This table holds the mean nearest-neighbour distance and density of 10 crystals of space group R3m. The numbers come from GFN1-xTB calculations run in tblite. Note the difference: the mean atomic mass is not computed. It is fixed by the formula.

| crystal | mean atomic mass (u) | mean nearest-neighbour distance (Å) | density (g/cm³) |
|---|---|---|---|
| Al2GaInAs2P2 | 56.3 | 2.401 | 4.087 |
| In3BAs4 | 81.9 | 2.413 | 5.680 |
| Ga4In3P7 | 60.0 | 2.447 | 4.184 |
| Ga4InAs2P3 | 63.6 | 2.454 | 4.518 |
| Si5Ge4Sn | 55.0 | 2.456 | 3.846 |
| Al3In4As4P3 | 66.6 | 2.466 | 4.526 |
| GaInAs2 | 83.6 | 2.513 | 5.503 |
| WSe2 | 113.9 | 2.520 | 10.091 |
| Si2Ge3Sn5 | 86.8 | 2.575 | 5.111 |
| In5SbAs3P | 95.2 | 2.634 | 5.464 |

Compare the mean nearest-neighbour distance and mean atomic mass columns. Mostly, where the mean nearest-neighbour distance is larger, the mean atomic mass is higher too. Not all crystals follow it. Si5Ge4Sn has a larger mean nearest-neighbour distance than In3BAs4, 2.456 Å versus 2.413 Å. Its mean atomic mass, however, is lower: 55.0 u versus 81.9 u.